Each row of the table is one of 7 crystals of the CdI2 type, and the columns give the maximum zone-centre phonon frequency without LO shift, lattice parameter a and elastic constant C44. These numbers were not measured but calculated, with rVV10 in the unnamed plane-wave code.

\begin{tabular}{lrrr}
\hline
crystal & max. phonon at Γ, no LO shift (cm⁻¹) & a (Å) & C44 (GPa) \\
\hline
NiO2 & 617.1 & 2.84 & 11.95 \\
SiS2 & 542.0 & 3.33 & 9.61 \\
PtS2 & 318.9 & 3.63 & 27.78 \\
CoCl2 & 248.7 & 3.56 & 7.06 \\
SnSe2 & 221.2 & 3.93 & 8.87 \\
PtSe2 & 206.1 & 3.83 & 27.21 \\
ZrTe2 & 203.6 & 4.02 & 15.36 \\
\hline
\end{tabular}

It is natural to ask whether the lattice parameter a and the elastic constant C44 are linked. For the crystals in this table, there is no clear sign that they are. The crystal with the highest elastic constant C44 is PtS2 (27.78 GPa), and the one with the lowest elastic constant C44 is CoCl2 (7.06 GPa).